**Computed band gap, surface energy and mean nearest-neighbour distance for films that contain cadmium**

Calculated values of the band gap, surface energy and mean nearest-neighbour distance are reported for 8 films that contain cadmium. SIESTA 5.4.2 was used throughout, with LDA as the method.

\begin{tabular}{lrrrrr}
\hline
crystal & crystal structure & film & band gap (eV) & surface energy (J/m²) & mean nearest-neighbour distance (Å) \\
\hline
Cd2NF(11-20) & R-3m & 3.5 Å & 0.0 & 1.257 & 2.1944 \\
MgCdAg2(110) & Heusler & 4.7 Å & 0.0 & 1.173 & 2.8073 \\
CdO(001) & rock salt & 7.0 Å & 0.0 & 0.952 & 2.3173 \\
CdS(110) & rock salt & 13.4 Å & 0.0 & 0.937 & 2.6063 \\
CdSnAs2(11-20) & R-3m & 7.9 Å & 0.0 & 0.732 & 2.7103 \\
CdSe(110) & zinc blende & 10.8 Å & 1.3 & 0.478 & 2.5934 \\
Cd2TeSe(100) & Pmn2\_1 & 8.9 Å & 1.5 & 0.395 & 2.6382 \\
Cd3Br4F2(100) & I4/mmm & 7.9 Å & 2.4 & 0.225 & 2.3899 \\
\hline
\end{tabular}

No clear relation between the surface energy and the mean nearest-neighbour distance is apparent in this table.